Crystals of space group R3m: volume per atom and density of states near the Fermi level

Calculations with PBE+D3(BJ) in VASP gave the volume per atom and density of states near the Fermi level listed here for 8 crystals of space group R3m. Mean atomic masses come from the formulas, not from the calculations.

| crystal | volume per atom (Å³) | mean atomic mass (u) | DOS within 0.2 eV of the Fermi level (states/eV per atom) |
|---|---|---|---|
| Hg2AsI | 33.98 | 150.75 | 0.085 |
| Hg2AsBr | 31.97 | 139.00 | 0.144 |
| Hg2AsCl | 30.52 | 127.89 | 0.167 |
| GaAsTeSe2 | 23.28 | 86.04 | 0.168 |
| Al2TeSe2 | 22.72 | 67.90 | 0.208 |
| AlInSbN | 21.52 | 69.39 | 0.221 |
| GeSnSbP | 29.71 | 86.02 | 0.273 |
| NbS2 | 18.49 | 52.34 | 0.858 |

A higher mean atomic mass is, as a rule, accompanied by a larger volume per atom. The tendency does not hold for GaAsTeSe2 and GeSnSbP. Although the mean atomic mass of GaAsTeSe2, 86.04 u, is higher than that of GeSnSbP, 86.02 u, its volume per atom of 23.28 Å³ is smaller than the 29.71 Å³ of GeSnSbP.